Calculated minimum direct gaps for crystals that contain tin

Listed here are 9 crystals that contain tin together with their minimum direct gaps. The values come from HSE06 calculations run in the unnamed plane-wave code. The crystal structures had been relaxed with r2SCAN before these calculations. Mean atomic masses are derived from the formulas and are not outputs of the calculations.

| crystal | minimum direct gap (eV) | mean atomic mass (u) |
|---|---|---|
| Si5SnN8 (Pm) | 4.7 | 26.51 |
| SiGeSn2O8 (I-4m2) | 3.6 | 38.84 |
| KScSn2O6 (P4/mmm) | 4.0 | 41.75 |
| MgSnAsP (I2_12_12_1) | 1.7 | 62.23 |
| Hf3SnO8 (P2) | 5.6 | 65.18 |
| ZnSnAsP (I2_12_12_1) | 1.2 | 72.50 |
| SiSn (wurtzite) | 0.7 | 73.40 |
| Cu2ZnSnSe4 (I-4) | 0.8 | 78.38 |
| CdSnAs2 (I-42d) | 0.2 | 95.24 |

On the whole, the mean atomic mass and the minimum direct gap move in opposite directions: a higher mean atomic mass mostly goes with a smaller minimum direct gap. The trend does not hold for Hf3SnO8 and SiGeSn2O8. Although Hf3SnO8 has a higher mean atomic mass (65.18 u versus 38.84 u), its minimum direct gap is larger, at 5.6 eV compared with 3.6 eV.